## Density of states near the Fermi level, net spin moment per atom and Fermi velocity of crystals of three elements

For this exercise we computed the density of states near the Fermi level, net spin moment per atom and Fermi velocity of 10 crystals of three elements with revTPSS, using VASP, and collected the results in the following table. All calculations start from structures that were relaxed with PBE in a previous step. The column with the mean atomic mass is derived from the formula and does not come from the calculations.

| crystal | structure | mean atomic mass (u) | DOS within 0.2 eV of the Fermi level (states/eV per atom) | net moment per atom (μB) | mean Fermi velocity (×10⁵ m/s) |
|---|---|---|---|---|---|
| InFe2Co | P4/mmm | 71.4 | 0.71 | 1.6 | 2.98 |
| ZnFe2Co | P4/mmm | 59.0 | 0.51 | 1.7 | 3.71 |
| Mn2TeS | R3m | 67.4 | 0.36 | 2.5 | 1.90 |
| Co2NiAg | P4mm | 71.1 | 0.94 | 1.0 | 3.09 |
| CdCo2Hg | Heusler | 107.7 | 1.15 | 0.0 | 2.86 |
| CdFe2Hg | Heusler | 106.2 | 1.53 | 0.0 | 1.96 |
| Mn2ZnCd | P4/mmm | 71.9 | 0.83 | 1.7 | 3.39 |
| Mn2ZnPd | P4/mmm | 70.4 | 0.55 | 2.0 | 5.26 |
| Al2CoNi | P4/mmm | 42.9 | 0.41 | 0.2 | 5.54 |
| Mn2ZnCu | P4/mmm | 59.7 | 0.80 | 1.8 | 3.49 |

As for the density of states near the Fermi level, the two ends of the range are marked by CdFe2Hg with 1.53 states/eV per atom and by Mn2TeS with 0.36 states/eV per atom. Crystals with a higher mean atomic mass tend to have a higher density of states near the Fermi level as well. You can see an exception in Mn2TeS and ZnFe2Co: Mn2TeS has the higher mean atomic mass of the two, 67.4 u compared with 59.0 u, and still its density of states near the Fermi level (0.36 states/eV per atom) is lower than that of ZnFe2Co (0.51 states/eV per atom). Compare also Mn2ZnPd with Mn2ZnCu. Although Mn2ZnPd has the higher mean atomic mass, 70.4 u as opposed to 59.7 u, the density of states near the Fermi level of Mn2ZnPd is lower: 0.55 states/eV per atom against 0.80 states/eV per atom for Mn2ZnCu. Averaged over the 3 crystals that contain cadmium, the density of states near the Fermi level comes to 1.17 states/eV per atom, compared with 0.61 states/eV per atom for the rest of the table.